### Calculated minimum optical phonon frequency, formation energy, density and mean nearest-neighbour distance of crystals of space group P-4m2

We start with a table of 17 crystals of space group P-4m2. Its columns show the minimum optical phonon frequency, formation energy, density and mean nearest-neighbour distance, each calculated with MACE 0.3.16 at the MACE-MPA-0 level.

| crystal | min. optical phonon at Γ (cm⁻¹) | formation energy (eV/atom) | density (g/cm³) | mean nearest-neighbour distance (Å) |
|---|---|---|---|---|
| Mn2TeSe | 57.47 | -0.278 | 4.4 | 2.63 |
| AlBSb2 | 80.83 | 0.223 | 4.9 | 2.42 |
| NbAlO4 | 31.58 | -2.712 | 5.0 | 1.91 |
| TaSi3Ge4 | 45.16 | 0.301 | 5.2 | 2.42 |
| Zr2NbSiO8 | -178.82 | -2.830 | 5.5 | 1.98 |
| Na3Ag3I2O2 | 51.07 | -0.826 | 5.5 | 2.51 |
| Zr3GeO8 | -136.42 | -2.932 | 5.7 | 2.03 |
| Zr2NbGeO8 | -66.41 | -2.741 | 5.8 | 2.01 |
| Zr2GeSnO8 | -122.40 | -2.482 | 6.1 | 2.02 |
| Zr2NbSnO8 | -65.59 | -2.787 | 6.2 | 2.06 |
| Hg2SeS | 16.94 | -0.174 | 7.3 | 2.64 |
| La2CoCuSb4 | -41.76 | -0.678 | 7.4 | 2.92 |
| ScTaO4 | -121.49 | -3.213 | 7.5 | 2.03 |
| HfTiO4 | -125.25 | -3.327 | 7.5 | 1.98 |
| Al2CuPtRu2 | -104.82 | 0.174 | 8.5 | 2.53 |
| HfSnO4 | -52.63 | -2.655 | 8.7 | 2.06 |
| Nb2Co3Ir3 | 104.27 | -0.356 | 14.1 | 2.67 |

In most cases, a crystal whose minimum optical phonon frequency is higher also has a higher formation energy. Compare NbAlO4 with Al2CuPtRu2. Although NbAlO4 has the higher minimum optical phonon frequency of the two (31.58 cm⁻¹ and -104.82 cm⁻¹), its formation energy of -2.712 eV/atom is lower than the 0.174 eV/atom of Al2CuPtRu2. The minimum optical phonon frequency ranges from -178.82 cm⁻¹ for Zr2NbSiO8 up to 104.27 cm⁻¹ for Nb2Co3Ir3.

Look out for any negative numbers in this table. By convention, a negative phonon frequency represents an imaginary one, and that means the structure is not stable as it stands. Whether every one of these crystals can be made is not something these calculations reveal, and some exist only on paper.